We consider 11 films that contain iron. Their mean nearest-neighbour distance and surface energy were calculated at the MEAM level with LAMMPS and are listed in the table.

| crystal | crystal structure | film | mean nearest-neighbour distance (Å) | surface energy (J/m²) |
|---|---|---|---|---|
| Fe2Ni(0001) | CdI2 type | 7.2 Å | 2.40 | 2.298 |
| Fe5Co2(110) | C2/m | 7.7 Å | 2.40 | 2.425 |
| MnFe2(0001) | CdI2 type | 9.7 Å | 2.42 | 2.084 |
| MnFe2Co(110) | P4mm | 4.0 Å | 2.42 | 1.932 |
| Fe2CoNi(100) | Imm2 | 7.4 Å | 2.44 | 2.198 |
| AlFe3(110) | Fm-3m | 6.1 Å | 2.47 | 2.095 |
| Fe2CoNi3(100) | C2 | 6.1 Å | 2.48 | 1.893 |
| FeNi(010) | Cmmm | 16.1 Å | 2.48 | 2.093 |
| Fe3Pd(111) | Cu3Au type | 4.3 Å | 2.54 | 1.969 |
| FePd(10-10) | R-3m | 5.5 Å | 2.58 | 1.962 |
| FePd3(111) | Cu3Au type | 4.4 Å | 2.67 | 1.772 |

Crystals with a higher surface energy tend to have a smaller mean nearest-neighbour distance, although the trend is not strict. An example that departs from the trend is FeNi(010). Its surface energy of 2.093 J/m² lies above the 1.932 J/m² of MnFe2Co(110), yet its mean nearest-neighbour distance is larger: 2.48 Å against 2.42 Å.